The entries in the table are the band gap and formation energy of 13 crystals of space group Pmm2 that contain chlorine, computed with PBEsol in VASP. The mean atomic mass is simply obtained from the formula, whereas the other values come from the calculations.

```
crystal,mean atomic mass (u),band gap (eV),formation energy (eV/atom)
NaLiAg2Cl4,48.43,1.90,-1.116
Cs2Pb2Br3Cl3,102.63,1.69,-1.470
Rb2Pb2IBr2Cl3,97.84,1.60,-1.363
CsRbPb2IBr2Cl3,102.58,1.56,-1.391
Ca6As2IBr3Cl2,59.13,1.42,-1.879
CsGeI2Cl,98.96,0.67,-1.139
CsSnIBrCl,98.77,0.53,-1.288
SrCdAsCl,77.60,0.00,-1.062
CuAuICl,105.72,0.00,-0.117
Ga2Sb2P3Cl3,58.22,0.00,-0.194
Fe2Sb2P3Cl3,55.45,0.00,-0.064
CaMgAsCl,43.69,0.00,-1.272
V2Sb2P3Cl3,54.47,0.00,-0.219
```

Crystals with a higher formation energy tend to have a smaller band gap, although the trend is not without exceptions. NaLiAg2Cl4 and Ca6As2IBr3Cl2 show that the rule can fail. The formation energy is higher for NaLiAg2Cl4 (-1.116 eV/atom) than for Ca6As2IBr3Cl2 (-1.879 eV/atom), whereas the band gap is larger for NaLiAg2Cl4 (1.90 eV) than for Ca6As2IBr3Cl2 (1.42 eV). The mean formation energy is -0.159 eV/atom for the 3 crystals that contain phosphorus and -1.210 eV/atom for all other crystals in the table. Of the crystals listed, Fe2Sb2P3Cl3 has the highest formation energy, -0.064 eV/atom, and Ca6As2IBr3Cl2 the lowest, -1.879 eV/atom.

We should keep in mind that PBEsol usually gives band gaps smaller than the measured values.